**Results for point defects in crystals that contain indium: change in volume per atom, maximum gap near the Fermi level and distance to the site's neighbours**

The table below lists the change in volume per atom, maximum gap near the Fermi level and distance to the site's neighbours of 9 point defects in crystals that contain indium. All values were calculated with PBE in GPAW 26.7.0.

```
crystal	crystal structure	defect	change in volume (%)	max. gap near the Fermi level (eV)	mean distance to neighbours (Å)
AlInO3	R32	16.7% N	1.8	1.22	2.0854
Al2InN3	Cmc2_1	16.7% O	2.6	0.84	2.0136
ZnIn2Se4	I-42m	10% Si	-0.7	0.81	2.3394
AlInAsP	Pmm2	12.5% S, −1.5% biaxial strain in the (001) plane	0.8	0.73	2.5655
In2Ge2O7	C2/m	14.3% N	1.6	0.61	1.8301
In2S3	R-3c	Mg-doped, cell of 30 atoms	-0.7	0.61	2.6115
InP	I-4m2	Si-doped, −1.5% biaxial strain in the (001) plane, cell of 32 atoms	0.3	0.43	2.5623
AlInP2	P-4m2	25% Ge	3.6	0.31	2.5846
AlIn2AsP2	P3m1	Se-doped, cell of 24 atoms	2.4	0.29	2.7025
```

The maximum gap near the Fermi level and the distance to the site's neighbours move mostly in opposite directions: a larger maximum gap near the Fermi level usually goes with a smaller distance to the site's neighbours. The tendency does not hold for ZnIn2Se4 with 10% Si compared with In2Ge2O7 with 14.3% N. With 0.81 eV its maximum gap near the Fermi level is larger than the 0.61 eV of In2Ge2O7 with 14.3% N, while its distance to the site's neighbours of 2.3394 Å is larger than 1.8301 Å. No crystal here exceeds AlInO3 with 16.7% N in maximum gap near the Fermi level, which reaches 1.22 eV, and none falls below Se-doped AlIn2AsP2, which comes to 0.29 eV.